Calculated values of the density and minimum optical phonon frequency are reported for 8 crystals that contain tellurium. All calculations were performed with the unnamed plane-wave code at the r2SCAN+rVV10 level.

```json
[
  {"crystal": "MoTe2", "structure": "R3m", "density (g/cm³)": 7.5, "min. optical phonon at Γ (cm⁻¹)": 120.34},
  {"crystal": "Ti2Te2C", "structure": "I4/mmm", "density (g/cm³)": 5.3, "min. optical phonon at Γ (cm⁻¹)": 98.71},
  {"crystal": "ZrGeTe", "structure": "P4/nmm", "density (g/cm³)": 7.5, "min. optical phonon at Γ (cm⁻¹)": 89.88},
  {"crystal": "Hf3Te5Se", "structure": "R3", "density (g/cm³)": 7.7, "min. optical phonon at Γ (cm⁻¹)": 57.89},
  {"crystal": "GeBi2Te4", "structure": "R3m", "density (g/cm³)": 7.3, "min. optical phonon at Γ (cm⁻¹)": 32.47},
  {"crystal": "In2GeTe4", "structure": "R3m", "density (g/cm³)": 6.4, "min. optical phonon at Γ (cm⁻¹)": 30.77},
  {"crystal": "Pb2Bi2Te5", "structure": "P-3m1", "density (g/cm³)": 7.7, "min. optical phonon at Γ (cm⁻¹)": 23.40},
  {"crystal": "Ga3InTeSe3", "structure": "P3m1", "density (g/cm³)": 5.3, "min. optical phonon at Γ (cm⁻¹)": 17.70}
]
```

No clear relation between density and minimum optical phonon frequency is apparent in this set.